### Calculated formation energy, density, maximum atomic spin moment and volume per atom of crystals that contain tellurium

Below are 6 crystals that contain tellurium with their formation energy, density, maximum atomic spin moment and volume per atom. All values were calculated with PBE+D3(BJ) using VASP 6.6.1.

| crystal | formation energy (eV/atom) | density (g/cm³) | max. spin moment of an atom (μB) | volume per atom (Å³) |
|---|---|---|---|---|
| LaVTe4 (P2/m) | −0.58 | 6.35 | 1.495 | 30.54 |
| MnInBiTe4 (R3m) | −0.21 | 7.23 | 4.037 | 29.16 |
| MnBi2Te2Se2 (R3m) | −0.30 | 7.55 | 4.210 | 27.84 |
| Cr2SiGeTe6 (R3) | −0.18 | 6.10 | 3.015 | 26.42 |
| HfVPtTe6 (P3m1) | −0.47 | 8.44 | 1.654 | 26.02 |
| V2TeSe2S (P3m1) | −0.65 | 5.91 | 0.880 | 19.64 |

Crystals with a higher formation energy tend to have a larger maximum atomic spin moment as well. Not every pair fits. The formation energy of Cr2SiGeTe6 is higher than that of MnBi2Te2Se2 (−0.18 eV/atom against −0.30 eV/atom), and still the maximum atomic spin moment of Cr2SiGeTe6 is smaller (3.015 μB against 4.210 μB). On average, the formation energy is −0.57 eV/atom for the 3 crystals that contain vanadium and −0.23 eV/atom for the rest.